Results for point defects in crystals that contain indium: distance to the site's neighbours, change in volume per atom and substitution energy

I used UPET 0.3.1 with PET-MAD-S 1.6+D3(BJ) to calculate the distance to the site's neighbours, change in volume per atom and substitution energy for 9 point defects in crystals that contain indium. The table gives the values I obtained.

```
crystal      crystal structure                      defect  mean distance to neighbours (Å)  change in volume (%)  substitution energy (eV)
Ga3In3Sb4P2               C222  Sn-doped, cell of 24 atoms                           2.7846                 0.452                       0.5
InAs                      Pa-3  Sn-doped, cell of 32 atoms                           2.6505                 0.465                       0.4
GaInSe2                    R3m   P-doped, cell of 28 atoms                           2.4901                -0.802                       1.6
AlInAs2                  P-4m2  Sn-doped, cell of 32 atoms                           2.6182                 1.646                       1.0
InAlSb2                  P-4m2  Sn-doped, cell of 32 atoms                           2.6970                 0.126                       1.0
In3AsP2                   Pmm2  Sb-doped, cell of 24 atoms                           2.7495                 1.737                       0.6
Ga3InAs4                 P-43m  Pb-doped, cell of 32 atoms                           2.6570                 1.035                       1.2
AlIn3P4                  P-43m  Hg-doped, cell of 32 atoms                           2.5251                 1.239                       1.8
GaIn3Se2S2                P3m1  As-doped, cell of 32 atoms                           2.5674                 0.055                       1.6
```

I found the highest substitution energy for Hg-doped AlIn3P4, at 1.8 eV, while the lowest belongs to Sn-doped InAs, at 0.4 eV. The distance to the site's neighbours and the substitution energy mostly move in opposite directions: when the distance to the site's neighbours is larger, the substitution energy is usually lower. I noticed at least one case that does not fit. With 2.6970 Å, the distance to the site's neighbours of Sn-doped InAlSb2 is larger than the 2.6505 Å of Sn-doped InAs, but the substitution energy of Sn-doped InAlSb2 is higher, at 1.0 eV against 0.4 eV. If I only take the 4 crystals that contain arsenic, the mean substitution energy is 0.8 eV. The other crystals give a mean of 1.3 eV. A similar distance to the site's neighbours does not mean a similar substitution energy here. Sn-doped InAs and Pb-doped Ga3InAs4 have distances to the site's neighbours of 2.6505 Å and 2.6570 Å, but substitution energies of 0.4 eV and 1.2 eV. For the defects, which are neutral, the energies are calculated with the pure elements as the source and sink of atoms.